This table collects calculated surface energy, minimum direct gap, electron affinity and ionisation energy for 7 films that contain silicon. All values come from LDA calculations carried out in CP2K.

```
crystal      crystal structure    film  surface energy (J/m²)  minimum direct gap (eV)  electron affinity (eV)  ionisation energy (eV)
SiO2(100)               rutile   8.5 Å                  1.742                      4.9                   4.220                     9.1
SiGeO4(100)            P-42_1m   4.3 Å                  1.440                      3.4                   5.654                     9.0
TiSiO4(100)               Cmmm   6.2 Å                  0.862                      3.5                   4.943                     8.1
SnSiO4(010)               Cmmm  16.1 Å                  1.540                      1.7                   5.913                     7.6
MgSiO3(001)               Pnma   9.5 Å                  1.812                      3.6                   3.558                     7.1
Si3N4(0001)             P6_3/m   7.3 Å                  3.142                      1.9                   4.248                     6.1
CdSiN2(010)             Pna2_1  16.7 Å                  2.121                      1.9                   4.374                     6.0
```

No crystal in the table exceeds the surface energy of Si3N4(0001), which is 3.142 J/m², and none falls below that of TiSiO4(100), which is 0.862 J/m². A higher ionisation energy generally goes with a lower surface energy in this table, with some exceptions. The tendency does not hold for SiO2(100) and TiSiO4(100). With an ionisation energy of 9.1 eV, SiO2(100) exceeds TiSiO4(100) (8.1 eV), while its surface energy of 1.742 J/m² is higher than the 0.862 J/m² of TiSiO4(100). Although the ionisation energy of Si3N4(0001) (6.1 eV) is close to that of CdSiN2(010) (6.0 eV), the surface energy is 3.142 J/m² for the one and 2.121 J/m² for the other.